**Crystals that contain indium: calculated band gaps**

The following table reports calculated band gaps for 8 crystals that contain indium, obtained with optB88-vdW in CP2K 2026.2. The crystal structures used in these calculations had been relaxed beforehand with r2SCAN. The mean atomic mass is determined by the composition and is therefore not an outcome of the calculations.

| crystal | band gap (eV) | mean atomic mass (u) |
|---|---|---|
| Nb8In (I4/mmm) | 0.0 | 95 |
| V2In (I4/mmm) | 0.0 | 72 |
| In2Ag2Au3Sn3 (Pm) | 0.0 | 139 |
| Sc5InN6 (C2/m) | 0.6 | 35 |
| GaInN2 (R-3m) | 0.4 | 53 |
| In2Ir (antifluorite) | 0.0 | 141 |
| Cs2InAgCl6 (Fm-3m) | 1.0 | 70 |
| Al2GaIn5Te8 (C2) | 0.3 | 107 |

A larger band gap is, for most of the crystals, accompanied by a lower mean atomic mass. Comparing Al2GaIn5Te8 and V2In shows a deviation from this behaviour, since Al2GaIn5Te8 combines a larger band gap (0.3 eV against 0.0 eV) with a mean atomic mass that is higher (107 u against 72 u).